Films that contain cobalt compared by maximum atomic spin moment, density of states near the Fermi level and work function

The following table gives maximum atomic spin moment, density of states near the Fermi level and work function for each of 6 films that contain cobalt, as calculated at the vdW-DF level in SIESTA. Structural relaxation had been done separately, with PBE, prior to the calculations reported here.

| crystal | crystal structure | film | max. spin moment of an atom (μB) | DOS within 0.2 eV of the Fermi level (states/eV per atom) | work function (eV) |
|---|---|---|---|---|---|
| Ti2Al3Co5Cu5(100) | – | 7 Å, Ti at the surface | 1.207 | 0.79 | 3.62 |
| TiCo(110) | CsCl type | 8.4 Å | 0.342 | 0.86 | 3.66 |
| Al3Co5Cu5Sn2(100) | – | 7 Å, Sn at the surface | 1.302 | 0.87 | 4.18 |
| FeCoNi(001) | P2/m | 18.2 Å | 2.831 | 0.88 | 4.67 |
| Al3In2Co5Cu5(100) | – | 7 Å, In at the surface | 1.337 | 0.89 | 4.07 |
| MnCo3(110) | Pmmm | 8.1 Å | 3.775 | 1.38 | 4.47 |

Of all entries, TiCo(110) shows the smallest maximum atomic spin moment, 0.342 μB, and MnCo3(110) the largest, 3.775 μB. When the crystals are compared pairwise, the one with the larger maximum atomic spin moment mostly has the higher density of states near the Fermi level too. Against this trend, Ti2Al3Co5Cu5(100) has a larger maximum atomic spin moment than TiCo(110) (1.207 μB versus 0.342 μB), and still the density of states near the Fermi level of Ti2Al3Co5Cu5(100) is lower: 0.79 states/eV per atom against 0.86 states/eV per atom. If the table is split into the 3 crystals that contain copper and the remainder, the mean maximum atomic spin moment is 1.282 μB in the first group and 2.316 μB in the second.